### Calculated density of states near the Fermi level, work function and surface energy across films with (101) faces

The table lists 10 films with (101) faces. For each one it gives the density of states near the Fermi level, work function and surface energy. All values were calculated with PBEsol in the unnamed code.

| crystal | crystal structure | film | DOS within 0.2 eV of the Fermi level (states/eV per atom) | work function (eV) | surface energy (J/m²) |
|---|---|---|---|---|---|
| Th3Ge2(101) | P4/mbm | 3.6 Å | 1.5 | 3.55 | 1.68 |
| V8Pt(101) | I4/mmm | 5.7 Å | 1.4 | 3.93 | 3.01 |
| Nb2Ni(101) | I4/mcm | 11.4 Å | 1.2 | 4.22 | 2.74 |
| V4W3(101) | I4/mmm | 9.1 Å | 1.1 | 4.09 | 3.53 |
| La2CdPd2(101) | P4/mbm | 7.0 Å | 0.9 | 3.03 | 1.17 |
| Zr4AgAu(101) | P4/mmm | 12.5 Å | 0.9 | 3.40 | 1.90 |
| Fe2B(101) | I4/mcm | 4.8 Å | 0.8 | 4.45 | 3.15 |
| Hf3Si2(101) | P4/mbm | 8.0 Å | 0.8 | 3.82 | 2.56 |
| Zr2TaGe2(101) | P4/mbm | 9.9 Å | 0.7 | 3.83 | 2.39 |
| Tl2Au(101) | I4/mcm | 6.7 Å | 0.5 | 3.83 | 0.45 |

- The surface energy ranges from 0.45 J/m² for Tl2Au(101) up to 3.53 J/m² for V4W3(101).
- As a rule, the work function goes up with the surface energy. It is a tendency, not a law.
- The tendency does not hold for Zr4AgAu(101) and Tl2Au(101). With 1.90 J/m² against 0.45 J/m², Zr4AgAu(101) has the higher surface energy, but with 3.40 eV against 3.83 eV, its work function is smaller.